Using VASP at the r2SCAN level, we have calculated the distance to the site's neighbours, maximum atomic spin moment and maximum gap near the Fermi level of 18 nickel-doped crystals. The results are collected in the table below.

| crystal | crystal structure | defect | mean distance to neighbours (Å) | max. spin moment of an atom (μB) | max. gap near the Fermi level (eV) |
|---|---|---|---|---|---|
| PbS | rock salt | Ni-doped, cell of 32 atoms | 2.926 | 1.379 | 0.40 |
| CdTe | zinc blende | Ni-doped, cell of 32 atoms | 2.568 | 1.163 | 0.56 |
| Al4As3P | P-43m | Ni-doped, cell of 32 atoms | 2.350 | 1.331 | 0.82 |
| VCu3Se4 | P-43m | Ni-doped, cell of 32 atoms | 2.342 | 0.667 | 0.66 |
| LiMnF3 | R-3 | Ni-doped, cell of 40 atoms | 2.161 | 4.598 | 1.60 |
| SiS2 | I-42d | Ni-doped, cell of 24 atoms | 2.155 | 0.967 | 2.36 |
| Li2TaNbO6 | R3 | Ni-doped, cell of 40 atoms | 2.097 | 1.456 | 2.32 |
| BiFeO3 | R3c | Ni-doped, cell of 30 atoms | 2.040 | 3.952 | 1.32 |
| Rb2MnF4 | I4/mmm | Ni-doped, cell of 28 atoms | 2.033 | 4.574 | 2.11 |
| LaFe2BiO6 | R3 | Ni-doped, cell of 30 atoms | 2.023 | 3.956 | 1.26 |
| CoH4Cl2O2 | C2/m | Ni-doped, cell of 36 atoms | 2.006 | 2.665 | 1.60 |
| AlBO3 | R-3c | Ni-doped, cell of 40 atoms | 1.993 | 1.991 | 4.25 |
| MgZn2CdO4 | Amm2 | Ni-doped, cell of 32 atoms | 1.981 | 1.653 | 0.56 |
| MgZnO2 | R3m | Ni-doped, cell of 32 atoms | 1.966 | 1.604 | 1.24 |
| Cu2O | Pn-3m | Ni-doped, cell of 24 atoms | 1.862 | 0.660 | 0.47 |
| CuCSN | R3m | Ni-doped, cell of 32 atoms | 1.856 | 0.722 | 1.76 |
| InCuO2 | R-3m | Ni-doped, cell of 28 atoms | 1.816 | 0.999 | 0.49 |
| LiAuF6 | R-3 | Ni-doped, cell of 32 atoms | 1.770 | 0.381 | 1.67 |

Comparison of the maximum atomic spin moment with the maximum gap near the Fermi level reveals no consistent trend across these crystals. Ni-doped AlBO3 shows the largest maximum gap near the Fermi level of the set (4.25 eV). At the other end lies Ni-doped PbS, with 0.40 eV.